For 12 crystals of two elements the table gives minimum direct gaps. The numbers were calculated with PBEsol, run in Elk. We used structures already relaxed with PBE+D3(BJ) and did not relax them again. The mean atomic mass column comes from the formula alone, not from the calculations.

\begin{tabular}{lrr}
\hline
crystal & mean atomic mass (u) & minimum direct gap (eV) \\
\hline
ZnO (P6\_3/mmc) & 41 & 0.62 \\
Bi2Te3 (R-3m) & 160 & 0.20 \\
SnSe2 (CdI2 type) & 92 & 0.73 \\
RuS2 (Pa-3) & 55 & 0.80 \\
MoS2 (P6\_3/mmc) & 53 & 1.70 \\
Bi2S3 (R-3m) & 103 & 0.46 \\
HfSe2 (CdI2 type) & 112 & 1.31 \\
SnS2 (CdI2 type) & 61 & 1.61 \\
HfS2 (CdI2 type) & 81 & 1.69 \\
MoSe2 (P6\_3/mmc) & 85 & 1.46 \\
ZnO (wurtzite) & 41 & 0.68 \\
ZrS2 (CdI2 type) & 52 & 1.35 \\
\hline
\end{tabular}

The minimum direct gap spans from Bi2Te3, at 0.20 eV, to MoS2, at 1.70 eV. Knowing the mean atomic mass here tells you little about the minimum direct gap.